The table lists the elastic constant C13, elastic constant C44 and Young's modulus of 9 crystals of space group I-4m2. All values were calculated with PET-OMAD-S in UPET.

| crystal | C13 (GPa) | C44 (GPa) | Young's modulus (GPa) |
|---|---|---|---|
| Y2AlGa2N5 | 119.8 | 20.33 | 104.1 |
| Zn2CdO3 | 119.4 | 39.50 | 80.0 |
| Si3GeC2 | 119.3 | 104.46 | 198.1 |
| SrZnPdSi2 | 67.9 | 68.04 | 129.3 |
| Zn2CdS3 | 59.3 | 36.94 | 71.6 |
| Zn2CdSe3 | 48.7 | 30.96 | 59.9 |
| Al3Ga2In2As7 | 48.3 | 40.63 | 80.2 |
| Zn3Te2S | 42.9 | 34.42 | 69.2 |
| Mg5Se4S | 42.1 | 19.19 | 36.4 |

The elastic constant C44 and the Young's modulus tend to rise together. A higher elastic constant C44 usually comes with a higher Young's modulus. Not every pair fits. For Zn2CdS3 the elastic constant C44 is 36.94 GPa and the Young's modulus is 71.6 GPa. For Y2AlGa2N5 they are 20.33 GPa and 104.1 GPa. The Young's modulus of Zn2CdS3 is lower, although its elastic constant C44 is higher.